## Poisson's ratio and minimum optical phonon frequency of crystals of space group Cm

For 11 crystals of space group Cm we calculated the Poisson's ratio and minimum optical phonon frequency with PET-MAD-S 1.6 in UPET, and the table collects those values.

| crystal | Poisson's ratio | min. optical phonon at Γ (cm⁻¹) |
|---|---|---|
| Si4SnC5 | 0.18 | 157.5 |
| NbW2SiGe5 | 0.17 | 140.7 |
| GaB3P4 | 0.18 | 131.4 |
| TaNbAsN | 0.23 | 125.7 |
| Al3GaB2P6 | 0.22 | 106.9 |
| Mg2ZnSeS2 | 0.33 | 82.5 |
| SiGe2Sn3 | 0.27 | 53.0 |
| Mg2ZnCdSe4 | 0.33 | 47.5 |
| AlGa2In3Sb6 | 0.27 | 36.4 |
| MgIn2As | 0.36 | 35.0 |
| Cd4TeS3 | 0.37 | 29.7 |

For Poisson's ratio, the two ends are Cd4TeS3 at 0.37 and NbW2SiGe5 at 0.17. A crystal with a higher Poisson's ratio here usually has a lower minimum optical phonon frequency, though it isn't a strict rule. Not every crystal fits, though. Mg2ZnSeS2 has a Poisson's ratio of 0.33 against 0.27 for AlGa2In3Sb6, but its minimum optical phonon frequency, at 82.5 cm⁻¹, is higher than the 36.4 cm⁻¹ of AlGa2In3Sb6. Averaged over the 3 crystals that contain magnesium, the Poisson's ratio is 0.34, while the others come to 0.24.